This table covers 7 sheets that contain carbon. For each crystal it gives the mean nearest-neighbour distance and energy above the bulk. The values come from calculations with rev-vdW-DF2 in VASP.

| crystal | form | mean nearest-neighbour distance (Å) | energy above the bulk (J/m²) |
|---|---|---|---|
| Nb2CS2 | 3 layers | 2.3377 | 0.423 |
| GePbTeC | 3 layers | 2.2937 | 0.525 |
| B2TeC | 2 layers | 1.8009 | 0.645 |
| SiC | 3 layers | 1.7874 | 0.467 |
| AlBCO | 2 layers | 1.7121 | 0.431 |
| LiC12 | 2 layers | 1.5010 | 0.461 |
| PbC2O4 | 2 layers | 1.4264 | 0.560 |

The largest mean nearest-neighbour distance in the table belongs to Nb2CS2, at 2.3377 Å. The smallest belongs to PbC2O4, at 1.4264 Å. Compare the mean nearest-neighbour distance with the energy above the bulk. No clear pattern appears. The mean nearest-neighbour distance of B2TeC is 1.8009 Å, close to the 1.7874 Å of SiC. Yet the energy above the bulk of B2TeC is 0.645 J/m², while that of SiC is 0.467 J/m².